## Computed shear modulus, Poisson's ratio, formation energy and lattice parameter b of crystals of space group P2/m

For each of 11 crystals of space group P2/m, the table gives the shear modulus, Poisson's ratio, formation energy and lattice parameter b as calculated with LDA in CP2K.

<table>
<tr><th>crystal</th><th>shear modulus (GPa)</th><th>Poisson's ratio</th><th>formation energy (eV/atom)</th><th>b (Å)</th></tr>
<tr><td>ScAgI4</td><td>9.0</td><td>0.2949</td><td>-1.270</td><td>4.10</td></tr>
<tr><td>ZrSnSe2S2</td><td>20.7</td><td>0.2831</td><td>-0.939</td><td>3.67</td></tr>
<tr><td>TiSnSe2S2</td><td>21.4</td><td>0.2964</td><td>-0.812</td><td>3.54</td></tr>
<tr><td>Al2Si2TeS</td><td>17.1</td><td>0.3013</td><td>-0.453</td><td>3.82</td></tr>
<tr><td>Bi4Te4SeS</td><td>23.9</td><td>0.2492</td><td>-0.278</td><td>4.25</td></tr>
<tr><td>BiSbTeSe2</td><td>27.6</td><td>0.2459</td><td>-0.204</td><td>4.15</td></tr>
<tr><td>Sb4Te4SeS</td><td>24.9</td><td>0.2469</td><td>-0.192</td><td>4.16</td></tr>
<tr><td>Sb2TeSeS</td><td>29.0</td><td>0.2428</td><td>-0.168</td><td>4.06</td></tr>
<tr><td>BiSbTe3</td><td>24.7</td><td>0.2460</td><td>-0.148</td><td>4.31</td></tr>
<tr><td>As4Te4SeS</td><td>25.8</td><td>0.2413</td><td>-0.098</td><td>3.90</td></tr>
<tr><td>GeSn3</td><td>29.7</td><td>0.2502</td><td>0.050</td><td>4.41</td></tr>
</table>

At the top of the Poisson's ratio range is Al2Si2TeS with 0.3013, and at the bottom is As4Te4SeS with 0.2413. The shear modulus and the Poisson's ratio tend to move in opposite directions in this set. The tendency does not hold for GeSn3 and BiSbTe3. With 29.7 GPa against 24.7 GPa, GeSn3 has the higher shear modulus, but its Poisson's ratio, 0.2502, is higher than that of BiSbTe3, 0.2460. Along As4Te4SeS 0.2413, Sb4Te4SeS 0.2469, Bi4Te4SeS 0.2492, where one element moves down its group, the Poisson's ratio rises step by step. The 4 crystals that contain antimony have a mean Poisson's ratio of 0.2454, the others a mean of 0.2738.